Band gap and surface energy for a set of films with (11-20) faces

I calculated the band gap and surface energy of 11 films with (11-20) faces with PBE in GPAW, and the results are in the table below.

\begin{tabular}{lrrrr}
\hline
crystal & crystal structure & film & band gap (eV) & surface energy (J/m²) \\
\hline
WMo2(11-20) & P-3m1 & 11.2 Å & 0.00 & 2.95 \\
RuMo(11-20) & WC type & 8.3 Å & 0.00 & 2.56 \\
Be(11-20) & hcp & 6.8 Å & 0.00 & 2.07 \\
TaCu(11-20) & WC type & 8.4 Å & 0.00 & 1.97 \\
TaFeN2(11-20) & P-6m2 & 5.9 Å & 0.00 & 1.39 \\
LiTaO3(11-20) & R3c & 7.8 Å & 2.91 & 1.36 \\
MgPb(11-20) & R-3m & 3.6 Å & 0.00 & 0.47 \\
GaAs(11-20) & NiAs type & 5.6 Å & 0.00 & 0.38 \\
Ge2SnTe2Se(11-20) & P3m1 & 8.5 Å & 0.71 & 0.21 \\
K2NaCl3(11-20) & P-3m1 & 4.3 Å & 4.53 & 0.21 \\
CdSe(11-20) & NiAs type & 8.1 Å & 0.96 & 0.08 \\
\hline
\end{tabular}

On the whole, the surface energy tends to be lower where the band gap is larger. Compare LiTaO3(11-20) and GaAs(11-20): the band gap is larger for LiTaO3(11-20) (2.91 eV, against 0.00 eV), but the surface energy is higher (1.36 J/m², against 0.38 J/m²). The surface energy ranges from 0.08 J/m² for CdSe(11-20) to 2.95 J/m² for WMo2(11-20).